### Table of formation energy and minimum direct gap for crystals that contain oxygen

The following table gives calculated values of formation energy and minimum direct gap for 10 crystals that contain oxygen. All calculations used PBEsol and were run in VASP.

| crystal | structure | formation energy (eV/atom) | minimum direct gap (eV) |
|---|---|---|---|
| Al2In2S5O | C2 | -0.988 | 0.7 |
| SnO2 | I4/mmm | -1.260 | 1.7 |
| Zn5CdO6 | Cm | -1.394 | 0.4 |
| W2TeO9 | P-3m1 | -1.755 | 2.0 |
| ZnSiO3 | R32 | -2.176 | 3.6 |
| LaAlFe2O6 | R3 | -2.262 | 0.6 |
| Sr4SnPbO8 | C2/m | -2.306 | 2.2 |
| BaSrZrPbO6 | F-43m | -2.572 | 2.5 |
| KNaTaNbO6 | R3 | -2.646 | 4.2 |
| Mg4TiSiO8 | P3m1 | -2.877 | 4.5 |

As a rule, though not without exception, a crystal with a higher formation energy has a smaller minimum direct gap. The trend does not hold for every pair. Al2In2S5O has the higher formation energy (-0.988 eV/atom against -1.394 eV/atom), yet its minimum direct gap is larger than that of Zn5CdO6 (0.7 eV against 0.4 eV). Reading down the formation energy column, the highest value is that of Al2In2S5O, -0.988 eV/atom, and the lowest value is that of Mg4TiSiO8, -2.877 eV/atom.